For this exercise we computed the longitudinal speed of sound, elastic constant C44, shear modulus and bulk modulus of 15 crystals that contain osmium with PBEsol, using the unnamed plane-wave code, and collected the results in the following table.

```
crystal	structure	longitudinal speed of sound (km/s)	C44 (GPa)	shear modulus (GPa)	bulk modulus (GPa)
ThOs2	cubic Laves	3.9	35	32.6	230.60
Ba2AlOsSe6	Fm-3m	3.9	19	22.5	67.50
Ba2InOsO6	Fm-3m	5.7	73	81.1	158.94
OsSi	CsCl type	5.9	102	141.8	311.58
TiOs	CsCl type	5.8	127	142.0	267.15
MnCoOsSi	F-43m	6.0	143	106.9	272.28
Ca2GaOsO6	Fm-3m	6.7	71	81.4	178.49
Al2RhOs	Heusler	6.1	136	131.4	231.53
OsB2	P6_3/mmc	6.8	226	196.2	340.17
OsPb	P2_13	3.3	24	27.7	156.85
Ba2AlOsS6	Fm-3m	4.9	33	35.0	84.24
HfOs	CsCl type	4.7	113	124.1	238.70
Ba2GaOsO6	Fm-3m	5.9	104	87.1	170.15
ThOs2Ge2	I4/mmm	4.5	83	79.2	182.44
Ba2AlOsO6	Fm-3m	6.2	122	98.1	173.26
```

The bulk modulus is highest for OsB2, at 340.17 GPa, and lowest for Ba2AlOsSe6, at 67.50 GPa. As a rule, though not without exceptions, the crystals whose shear modulus is higher are also those whose bulk modulus is higher. Contrary to this tendency, Ba2GaOsO6 has a higher shear modulus than ThOs2 (87.1 GPa against 32.6 GPa), while its bulk modulus is lower (170.15 GPa against 230.60 GPa).

Whether all of these crystals can be made is not something these calculations reveal, and some exist only on paper.